The table below lists the density and volume per atom of 10 crystals that contain silicon, all calculated with PBE in VASP 6.6.1.

| crystal | structure | density (g/cm³) | volume per atom (Å³) |
|---|---|---|---|
| Ni3Mo2Si | Cmmm | 7.6 | 14.5 |
| SiB4C | P4/mmm | 2.5 | 9.1 |
| Si3Ge | Pmmm | 4.0 | 16.1 |
| TaSiH4 | Pmmm | 7.7 | 7.7 |
| Si7N | Im-3m | 3.2 | 13.5 |
| RuSi6 | P-62m | 4.1 | 15.8 |
| Si7C | P-43m | 2.5 | 17.5 |
| Si3Sn4 | Cmmm | 5.3 | 25.1 |
| Si3Ge | Pmm2 | 3.1 | 21.2 |
| Ti2TaSi3 | P4/mmm | 3.7 | 27.0 |

The density and the volume per atom do not seem to be connected in any clear way here. To get the density, we divide the mean atomic mass (in u) by the volume per atom (in Å³) and multiply by 1.6605 to convert to g/cm³. Ti2TaSi3 comes out with the largest volume per atom in the table, 27.0 Å³, while TaSiH4 has the smallest, 7.7 Å³.